Using PET-OMAD-S in UPET 0.3.1, we calculated the formation energy, density and mean nearest-neighbour distance of 9 crystals that contain silver, and the results are collected in the table below. The mean atomic mass in the table is not a calculated result, but follows directly from each formula.

| crystal | formation energy (eV/atom) | density (g/cm³) | mean nearest-neighbour distance (Å) | mean atomic mass (u) |
|---|---|---|---|---|
| Ag3AuPb3Sb (Pmm2) | 0.0807 | 11.25 | 2.93 | 158 |
| Ag3Rh (Cu3Au type) | 0.2552 | 11.21 | 2.82 | 107 |
| AgPd2Sn (F-43m) | −0.2851 | 11.12 | 2.77 | 110 |
| Ag2PdSn (P3m1) | −0.0380 | 10.17 | 2.76 | 110 |
| AlAg8 (I4/mmm) | −0.0373 | 9.99 | 2.82 | 99 |
| AgTeSe2 (I4/mmm) | −0.0190 | 7.19 | 2.79 | 98 |
| BaSr3Ag8As8 (I4/mmm) | −0.4647 | 7.08 | 2.79 | 93 |
| In3AgSbAsSe2 (Pmm2) | −0.2303 | 5.72 | 2.65 | 101 |
| AlAgSeS (P-4) | −0.6594 | 4.58 | 2.38 | 61 |

No crystal in the table has a density above that of Ag3AuPb3Sb, which comes to 11.25 g/cm³, and none falls below that of AlAgSeS, at 4.58 g/cm³. A higher mean atomic mass tends to go with a higher density in this table.

The trend is not without exceptions. The mean atomic mass of In3AgSbAsSe2 is higher than that of AgTeSe2, 101 u compared with 98 u, but the density of In3AgSbAsSe2 is lower: 5.72 g/cm³ against 7.19 g/cm³. One might expect the crystal with heavier atoms to be denser, but In3AgSbAsSe2 is less dense than AgTeSe2. Its atoms occupy 29.30 Å³ each, against 22.72 Å³, and since density is mass per volume, that difference decides the matter. Although AlAg8 and AgTeSe2 barely differ in mean atomic mass (99 u and 98 u), their density is clearly different (9.99 g/cm³ and 7.19 g/cm³). If the table is split in two, the 3 crystals that contain selenium average 5.83 g/cm³ in density, while the remaining ones average 10.14 g/cm³.